Given below are density and volume per atom of 14 crystals that contain mercury, as calculated with PET-OMat-S+D3(BJ) using UPET 0.3.1. The mean atomic mass is not a calculated result. It follows from the formula.

| crystal | density (g/cm³) | mean atomic mass (u) | volume per atom (Å³) |
|---|---|---|---|
| HgF (I4/mmm) | 9.6 | 109.8 | 19.082 |
| ZnHgO2 (P3m1) | 8.4 | 74.5 | 14.669 |
| Hg2SeS (P2_1/m) | 8.4 | 128.1 | 25.448 |
| Hg3Te2Se (P3m1) | 7.8 | 156.0 | 33.287 |
| ZnHg3Se4 (Cm) | 7.4 | 122.9 | 27.671 |
| Hg2SO4 (P2/c) | 6.8 | 71.0 | 17.395 |
| HgCdTe2 (P-4m2) | 6.7 | 142.1 | 34.965 |
| Cu2HgSiTe4 (I-4) | 6.5 | 108.3 | 27.519 |
| Zn2HgTe2Se (I-4m2) | 6.5 | 110.9 | 28.394 |
| Cd2HgTe2Se (P3m1) | 6.4 | 126.6 | 32.833 |
| Zn2BeHgTe4 (Pmm2) | 6.3 | 106.3 | 28.041 |
| CdHgAsBr (R3m) | 6.2 | 117.0 | 31.472 |
| MgCd6Hg5Te6S6 (P31m) | 6.2 | 110.8 | 29.833 |
| Zn3HgSe4 (Cm) | 6.1 | 89.1 | 24.279 |

The largest volume per atom is found for HgCdTe2 (34.965 Å³), the smallest for ZnHgO2 (14.669 Å³). Where the volume per atom is larger, the mean atomic mass is usually higher as well.

Compare MgCd6Hg5Te6S6 (volume per atom 29.833 Å³, mean atomic mass 110.8 u) with Hg2SeS (volume per atom 25.448 Å³, mean atomic mass 128.1 u). MgCd6Hg5Te6S6 has the larger volume per atom, yet the lower mean atomic mass. The 7 crystals that contain tellurium have a mean volume per atom of 30.696 Å³, the others a mean of 22.859 Å³.